Below, the table shows the elastic constant C44 and minimum direct gap of 12 crystals that contain titanium, as we calculate them with r2SCAN in the unnamed code. We obtain the mean atomic mass from the formula, not from the calculations.

| crystal | mean atomic mass (u) | C44 (GPa) | minimum direct gap (eV) |
|---|---|---|---|
| Mg4TiSiO8 (F-43m) | 21.51 | 110.03 | 5.16 |
| MgTiN2 (P3m1) | 25.05 | 12.90 | 2.10 |
| TiO2 (P4_2/mnm) | 26.62 | 128.11 | 2.22 |
| TiNiSi (half-Heusler) | 44.88 | 113.60 | 1.57 |
| TiZnCu2S4 (I-42m) | 46.07 | 29.32 | 0.99 |
| BaTi2PbO6 (Fm-3m) | 53.63 | 121.50 | 2.28 |
| BaSrHfTiO6 (P4/nmm) | 54.73 | 106.07 | 2.24 |
| TiNiGe (half-Heusler) | 59.73 | 103.86 | 1.65 |
| TiMnRhGe (F-43m) | 69.59 | 117.28 | 0.55 |
| TiMnIrGe (F-43m) | 91.91 | 118.70 | 0.84 |
| Ti2Pt2SiGe (P-4m2) | 97.77 | 94.27 | 1.09 |
| TiPtGe (half-Heusler) | 105.19 | 88.72 | 1.98 |

In this table, the minimum direct gap and the elastic constant C44 show no clear relation. TiO2 has the highest elastic constant C44 in the table (128.11 GPa), and MgTiN2 has the lowest elastic constant C44 (12.90 GPa).